Mean nearest-neighbour distance, degree of spin polarisation near the Fermi level and maximum atomic spin moment across crystals that contain strontium

The values in this table are mean nearest-neighbour distance, degree of spin polarisation near the Fermi level and maximum atomic spin moment for 6 crystals that contain strontium, calculated in VASP at the PBEsol level.

| crystal | mean nearest-neighbour distance (Å) | degree of spin polarisation (%) | max. spin moment of an atom (μB) |
|---|---|---|---|
| Sr3Mn2O5 (Immm) | 2.11 | 21.64 | 3.1 |
| Sr2Fe2S2OF2 (I4/mmm) | 2.30 | 28.23 | 2.9 |
| Sr2CoNiO6 (P4/mmm) | 2.04 | 76.73 | 1.8 |
| Sr2HfFeO6 (P4/mmm) | 2.08 | 84.89 | 2.3 |
| Sr2CoWO6 (Fm-3m) | 2.10 | 96.37 | 2.6 |
| SrCaNbFeO6 (F-43m) | 2.06 | 99.98 | 0.9 |

If you compare mean nearest-neighbour distances and maximum atomic spin moments, the crystals with the larger mean nearest-neighbour distances mostly also have the larger maximum atomic spin moments. Sr2Fe2S2OF2 and Sr3Mn2O5 are a case where the trend breaks. Although Sr2Fe2S2OF2 has the larger mean nearest-neighbour distance, at 2.30 Å versus 2.11 Å, its maximum atomic spin moment is smaller, at 2.9 μB versus 3.1 μB. Looking at the mean nearest-neighbour distance, the range runs from 2.04 Å for Sr2CoNiO6 up to 2.30 Å for Sr2Fe2S2OF2.